Formation energy, density and mean nearest-neighbour distance of crystals of space group Cm that contain silicon

Each row gives formation energy, density and mean nearest-neighbour distance for one of 17 crystals of space group Cm that contain silicon. The numbers were calculated with r2SCAN, using the unnamed code.

```
crystal,formation energy (eV/atom),density (g/cm³),mean nearest-neighbour distance (Å)
Ni3Pd2Ir3Si8,-0.5975,9.116,2.3457
ZrTi3Si8,-0.5569,4.271,2.4991
Ti3NbSi8,-0.5164,4.450,2.4910
Ti3TaSi8,-0.4864,5.313,2.4901
Ti3VSi8,-0.4764,4.202,2.4740
HfTiV2Si8,-0.3818,5.446,2.4708
TaWSi2Ge2,-0.1561,10.630,2.6641
Si3Ge11,0.0071,4.727,2.4158
SiSn11,0.0441,5.438,2.7628
SiGe7Sn2,0.0468,5.186,2.4758
Si4GeSn3,0.1127,4.396,2.4621
HfSi2Ge3,0.1506,6.061,2.4285
NbMoSi3C5,0.1648,4.752,1.9165
Si5SnC2,0.2498,3.861,2.0432
Si2Ge2SnC,0.3484,4.787,2.2220
Si5Sn2C5,0.6556,3.319,1.8918
Si2Ge3C7,0.6592,4.280,1.7317
```

Where the formation energy is higher, the mean nearest-neighbour distance is usually smaller. Compare SiSn11 (formation energy 0.0441 eV/atom, mean nearest-neighbour distance 2.7628 Å) with Ni3Pd2Ir3Si8 (formation energy −0.5975 eV/atom, mean nearest-neighbour distance 2.3457 Å). Here the crystal with the higher formation energy has the larger mean nearest-neighbour distance. Of all entries, SiSn11 has the largest mean nearest-neighbour distance, 2.7628 Å. Si2Ge3C7 has the smallest one, 1.7317 Å.